For 6 crystals of space group Fmm2 that contain nitrogen, the density, mean nearest-neighbour distance, lattice parameter b and lattice parameter c were calculated with rVV10, using the unnamed code. The results are collected in the table that follows.

```
crystal,density (g/cm³),mean nearest-neighbour distance (Å),b (Å),c (Å)
BN,2.2,1.4525,6.69,4.355
AlB2N3,2.4,1.5223,8.18,4.702
AlN,2.7,1.8159,5.94,5.304
ScB2N3,2.9,1.5552,8.52,4.877
GaB2N3,3.5,1.5295,8.24,4.741
InB2N3,4.4,1.5721,8.55,4.920
```

Ordering the crystals by mean nearest-neighbour distance reproduces their order by lattice parameter c exactly. The largest lattice parameter c in the table belongs to AlN (5.304 Å), the smallest to BN (4.355 Å).